**Density and volume per atom for a set of crystals of space group P-3m1**

This table summarises the density and volume per atom of 16 crystals of space group P-3m1. The values are not measured but were calculated with PBE in the unnamed code.

```
crystal   density (g/cm³)  volume per atom (Å³)
Ti2RuC3              6.40                  10.1
Sc2GaN3              5.12                  10.9
MnCu2                8.72                  11.6
NbC7                 3.11                  11.8
HfSi3O2              5.58                  14.6
Mg3Ge3N2             4.19                  15.8
Cd3O                 7.93                  18.5
Ta2As3              10.07                  19.4
SiF                  1.83                  21.4
Ge5Sn                6.17                  21.6
PtMo2Te2             9.57                  22.3
Zr2TeSe              7.21                  22.4
Mg                   1.75                  23.0
Si5As3               3.10                  24.5
La2O                 6.04                  26.9
Sn3Sb2               6.32                  31.5
```

In these data, knowledge of the density gives little indication of the volume per atom. The relation used throughout is that density equals mean atomic mass divided by volume per atom, where a mass in u and a volume in Å³ give g/cm³ after multiplication by 1.6605. The 3 crystals that contain silicon have a mean density of 3.50 g/cm³, compared with 6.35 g/cm³ for the remainder.

Volumes calculated with PBE tend to be slightly larger than measured ones, so the densities are correspondingly a little too low.